Bulk modulus, volume per atom, density and shear modulus for a set of crystals that contain magnesium

This table collects calculated bulk modulus, volume per atom, density and shear modulus for 9 crystals that contain magnesium. The calculations were carried out in UPET with PET-OMAD-S.

| crystal | bulk modulus (GPa) | volume per atom (Å³) | density (g/cm³) | shear modulus (GPa) |
|---|---|---|---|---|
| K4Mg4Sb3P (I4mm) | 23 | 29.6 | 3.037 | 14.87 |
| Sr3MgSe4 (Pm-3m) | 46 | 27.9 | 4.493 | 28.02 |
| MgHgSe2 (P-4m2) | 48 | 27.4 | 5.801 | 13.33 |
| Mg4Cd4TeSe3S4 (Imm2) | 50 | 26.0 | 4.145 | 14.73 |
| Mg3Pb3SeS5 (P3m1) | 62 | 21.9 | 5.907 | 34.96 |
| Mg2ZnAsP (P3m1) | 65 | 18.9 | 3.868 | 31.38 |
| MgAu (CsCl type) | 86 | 17.2 | 10.662 | 31.75 |
| Mg4TiN4 (P-43m) | 129 | 12.4 | 2.989 | 75.39 |
| Mg2Be9Ga (P-62m) | 88 | 10.9 | 2.525 | 52.84 |

The shear modulus is highest for Mg4TiN4, at 75.39 GPa, and lowest for MgHgSe2, at 13.33 GPa. There is a general tendency for the shear modulus to be higher where the bulk modulus is higher. MgHgSe2 and K4Mg4Sb3P are a case where the tendency fails, since MgHgSe2 has the higher bulk modulus (48 GPa compared with 23 GPa) but a shear modulus that is lower (13.33 GPa compared with 14.87 GPa). The mean shear modulus is 22.76 GPa for the 4 crystals that contain selenium and 41.25 GPa for all the others.

These results do not show whether all of the crystals can be made in practice, and some of them have only been proposed on paper.